### Computed minimum optical phonon frequency and elastic constant C11 for crystals of 5 elements

The table lists the calculated minimum optical phonon frequency and elastic constant C11 of 7 crystals of 5 elements. All values were obtained with CHGNet 0.3.0 in the chgnet package.

| crystal | structure | min. optical phonon at Γ (cm⁻¹) | C11 (GPa) |
|---|---|---|---|
| NaLaTaAlO6 | F-43m | −188 | 300.02 |
| LaScAlBiO6 | R3 | 92 | 220.59 |
| LaScRuBiO6 | R3 | 80 | 188.65 |
| Ba2Fe2H2Se2O | I4/mmm | −38 | 95.05 |
| Mg3WPb3Sb2O14 | P321 | 39 | 87.92 |
| Ba2Fe2Se2Cl2O | I4/mmm | 51 | 83.08 |
| CsYWMoO8 | P3m1 | 24 | 46.64 |

The elastic constant C11 ranges from 46.64 GPa for CsYWMoO8 to 300.02 GPa for NaLaTaAlO6. The elastic constant C11 does not follow the minimum optical phonon frequency in any clear way for these crystals. When the crystals are divided according to whether they contain lanthanum, the mean elastic constant C11 is 236.42 GPa for the 3 that do and 78.17 GPa for those that do not.

In the table of phonon frequencies, negative values denote imaginary frequencies, which indicate that the structure is not stable in this form.